### Band gaps of crystals that contain strontium

Calculations with vdW-DF-C09, run in SIESTA, supplied the band gaps of the 17 crystals that contain strontium collected in the table below. These calculations started from structures already relaxed with PBEsol. One column stands apart: the mean atomic mass is read off the formula, not obtained from the calculations.

```
crystal	mean atomic mass (u)	band gap (eV)
Sr2SnPbO6 (P4/mmm)	59.71	0.00
SrHfO3 (I4/mcm)	62.82	4.07
Sr6CSN2 (P4/mmm)	59.78	0.00
Sr6SeCN2 (P4/mmm)	64.47	0.00
SrZnO2 (Pnma)	46.25	2.35
Sr2ZrHfO6 (Amm2)	54.09	3.54
BaSrIrO4 (I4mm)	68.74	0.00
Sr2ZrPbO6 (Pmm2)	56.97	0.88
Sr2ZrNbO6 (Pmm2)	45.54	0.00
Sr2ZrSnO6 (P4/mmm)	48.12	2.46
SrCaRu2O6 (I-42m)	42.58	0.00
Sr2ZrSnO6 (Fm-3m)	48.12	4.13
Sr2ZrHfO6 (Pmm2)	54.09	3.45
Sr2ZrTiO6 (Pmm2)	41.03	2.55
Sr2TiSnO6 (P4/mmm)	43.78	1.93
Sr2NbRuO6 (P4/mmm)	46.52	0.00
Ba3SrTaNbO9 (P3m1)	61.16	3.15
```

Close as SrZnO2 and Sr2ZrNbO6 are in mean atomic mass (46.25 u and 45.54 u), they stand well apart in band gap: 2.35 eV for SrZnO2, 0.00 eV for Sr2ZrNbO6. No consistent relation between the mean atomic mass and the band gap emerges from these values. Among the 3 entries that contain hafnium, the mean band gap is 3.69 eV, while for the others it is 1.25 eV.